We calculated volume per atom, effective hole mass and formation energy for 9 crystals that contain nitrogen with r2SCAN, using the unnamed plane-wave code. The table gives the results.

\begin{tabular}{lrrrr}
\hline
crystal & structure & volume per atom (Å³) & hole mass (mₑ) & formation energy (eV/atom) \\
\hline
Si4GeSnN8 & Pm & 11.6 & 1.20 & -0.78 \\
SnPN3 & Amm2 & 13.7 & 0.90 & -0.09 \\
Al2InB2N5 & R3m & 9.6 & 0.73 & -0.68 \\
Ag3Te2C3SN3 & Cm & 27.0 & 0.53 & 0.31 \\
AlGa2N3 & Imm2 & 11.0 & 0.50 & -0.97 \\
YSc5In2N8 & R3m & 12.1 & 0.44 & -1.56 \\
YAl3N4 & Pm-3m & 10.4 & 0.44 & -1.09 \\
Sc3In2N5 & R-3m & 11.9 & 0.42 & -1.26 \\
YSc8AlGa2N12 & C2/m & 11.1 & 0.36 & -1.70 \\
\hline
\end{tabular}

Of the crystals listed, Si4GeSnN8 has the largest effective hole mass (1.20 mₑ) and YSc8AlGa2N12 the smallest effective hole mass (0.36 mₑ). A higher formation energy generally goes with a larger effective hole mass in this set. An exception: the formation energy of Ag3Te2C3SN3 is higher than that of Si4GeSnN8 (0.31 eV/atom against −0.78 eV/atom), whereas its effective hole mass is smaller (0.53 mₑ against 1.20 mₑ). Separating the 3 crystals that contain scandium gives a mean effective hole mass of 0.41 mₑ for them and 0.72 mₑ for the rest.